Crystals that contain lead: effective electron mass and band gap

Given: the effective electron mass and band gap of 10 crystals that contain lead, as calculated with SCAN in VASP. The geometries come from an earlier relaxation with another method, PBE. Only the mean atomic mass is taken from the formula. The calculations do not supply it.

| crystal | electron mass (mₑ) | band gap (eV) | mean atomic mass (u) |
|---|---|---|---|
| Cd5Pb3Te8 (Cm) | 0.23 | 1.15 | 138 |
| PbIF (P4/nmm) | 0.43 | 2.51 | 118 |
| Cs2Pb2Br3Cl3 (Amm2) | 0.26 | 2.33 | 103 |
| PbBrF (P4/nmm) | 0.46 | 2.92 | 102 |
| MgPb2SeS2 (Immm) | 0.25 | 0.77 | 97 |
| PbClF (P4/nmm) | 0.46 | 3.75 | 87 |
| Hf2TiSnPb4O12 (Imm2) | 0.33 | 2.70 | 77 |
| TiSnPb2O6 (P4/mmm) | 0.80 | 2.19 | 68 |
| Sr2ZrPbO6 (P4/mbm) | 0.33 | 1.40 | 57 |
| SiGe2PbO8 (P2) | 0.19 | 1.21 | 42 |

Where the effective electron mass is larger, the band gap tends to be larger as well. TiSnPb2O6 breaks this tendency: its effective electron mass is larger than that of Hf2TiSnPb4O12 (0.80 mₑ against 0.33 mₑ), yet its band gap is smaller (2.19 eV against 2.70 eV). Likewise, MgPb2SeS2 has a larger effective electron mass than SiGe2PbO8, 0.25 mₑ compared with 0.19 mₑ, and still its band gap is smaller, 0.77 eV compared with 1.21 eV.